We calculated the volume per atom and density of states near the Fermi level of 10 crystals that contain copper with LDA. The runs were done in VASP 6.6.1. The table shows the results. The column for mean atomic mass follows directly from each formula. LDA usually gives volumes slightly smaller than measured. So its densities are slightly too high.

| crystal | volume per atom (Å³) | mean atomic mass (u) | DOS within 0.2 eV of the Fermi level (states/eV per atom) |
|---|---|---|---|
| Al2Cu (I4/mcm) | 14.12 | 39.17 | 0.334 |
| Ti3Co2Cu (P4/mmm) | 12.66 | 54.17 | 1.147 |
| InCu3O2 (R-3m) | 14.80 | 56.24 | 0.087 |
| SrCuP (P6_3/mmc) | 19.54 | 60.71 | 0.126 |
| AlCu2Ag (F-43m) | 13.08 | 65.49 | 0.258 |
| CsLuCuO3 (Imm2) | 14.38 | 69.90 | 0.223 |
| InCu7 (Fm-3m) | 12.12 | 69.96 | 0.232 |
| InCoCu (P3m1) | 13.21 | 79.10 | 0.733 |
| InCuAg (P3m1) | 16.01 | 95.41 | 0.225 |
| Ni3CuPt2 (P2/m) | 11.90 | 104.96 | 1.560 |

The volume per atom is largest for SrCuP (19.54 Å³) and smallest for Ni3CuPt2 (11.90 Å³). Crystals with a higher density of states near the Fermi level mostly have a smaller volume per atom. InCoCu is an exception. Its density of states near the Fermi level is higher than that of InCu7 (0.733 states/eV per atom against 0.232 states/eV per atom). But its volume per atom is larger: 13.21 Å³ against 12.12 Å³.